Maximum atomic spin moment, density of states near the Fermi level and work function of films with (110) faces

Listed below are 10 films with (110) faces with their maximum atomic spin moment, density of states near the Fermi level and work function, as calculated with r2SCAN in VASP. Structural relaxation had been carried out earlier with a different method, PBE.

| crystal | crystal structure | film | max. spin moment of an atom (μB) | DOS within 0.2 eV of the Fermi level (states/eV per atom) | work function (eV) |
|---|---|---|---|---|---|
| TiCrN2(110) | P4/mmm | 8.4 Å | 2.975 | 0.29 | 3.4 |
| FeCoNi2(110) | Pmm2 | 8.1 Å | 3.124 | 0.88 | 5.0 |
| Fe3Co2Pt(110) | P4/mmm | 7.8 Å | 3.215 | 0.61 | 4.9 |
| FeCo(110) | CsCl type | 12.1 Å | 3.106 | 0.37 | 4.9 |
| Fe2NiRu(110) | P4/mmm | 6.3 Å | 3.304 | 0.64 | 4.8 |
| MnNiAs(110) | half-Heusler | 4.0 Å | 4.127 | 0.66 | 4.3 |
| Fe3Ni2(110) | I4/mmm | 5.3 Å | 3.187 | 1.03 | 4.5 |
| MnPtSb(110) | half-Heusler | 8.8 Å | 4.213 | 0.42 | 4.6 |
| MnFe2Co(110) | P4mm | 4.0 Å | 3.950 | 0.67 | 4.3 |
| MnFeCoPt(110) | P4mm | 4.1 Å | 4.026 | 0.52 | 4.7 |

FeCoNi2(110) showed the largest work function in the table (5.0 eV), while the smallest work function, 3.4 eV, was found for TiCrN2(110). The maximum atomic spin moment and the work function showed no evident connection among these crystals.